Table of densities of states near the Fermi level for crystals of space group Pm-3m

For 8 crystals of space group Pm-3m, the table gives densities of states near the Fermi level as calculated with r2SCAN+rVV10 in VASP. All structures had first been relaxed, using PBE. The formula alone fixes the mean atomic mass, so it is not a result of the calculations.

```
crystal	DOS within 0.2 eV of the Fermi level (states/eV per atom)	mean atomic mass (u)
Sc3TiN4	0.2	30
CaNi3C	0.5	46
Ge5As3	0.5	73
ScSi4Sn3	0.6	64
LiNi3C	0.6	39
ZnNi3C	0.8	51
CdNi3C	0.8	60
MgNi3C	0.9	42
```

Of all entries, MgNi3C has the highest density of states near the Fermi level (0.9 states/eV per atom) and Sc3TiN4 the lowest (0.2 states/eV per atom). Across this table, mean atomic mass and density of states near the Fermi level are not clearly related.